This table collects calculated values of minimum direct gap, electron affinity and ionisation energy for 10 single layers. The calculations used LDA as implemented in GPAW. The structures used here come from an earlier relaxation with PBEsol.

```
crystal    minimum direct gap (eV)  electron affinity (eV)  ionisation energy (eV)
CdGeCl6                        2.5                     5.1                    7.61
CdGeI6                         0.3                     5.6                    5.95
WMoSe4                         1.5                     3.9                    5.47
AlBP2                          1.7                     3.6                    5.35
Hf2SeS3                        0.8                     5.4                    6.11
BiSb3Se6                       0.9                     5.2                    5.72
Sr3SO6                         2.5                     2.0                    4.56
Zr2HfS6                        1.1                     5.5                    6.51
ZrHf4Se10                      0.3                     5.3                    5.60
CdGeBr6                        1.4                     5.4                    6.83
```

Among these crystals, CdGeI6 reaches the largest electron affinity. The crystal with the smallest electron affinity is Sr3SO6. The minimum direct gap mostly falls as the electron affinity rises. Compare Zr2HfS6 with ZrHf4Se10. The electron affinity is 5.5 eV for Zr2HfS6 and 5.3 eV for ZrHf4Se10. The minimum direct gap, however, is 1.1 eV for Zr2HfS6 and 0.3 eV for ZrHf4Se10, so it is larger for Zr2HfS6. Averaged over the 3 crystals that contain hafnium, the electron affinity is 5.4 eV. For the remaining crystals the mean is 4.4 eV. Similar electron affinities need not mean similar minimum direct gaps. For ZrHf4Se10 and CdGeBr6 the electron affinity is 5.3 eV and 5.4 eV, while the minimum direct gap is 0.3 eV and 1.4 eV.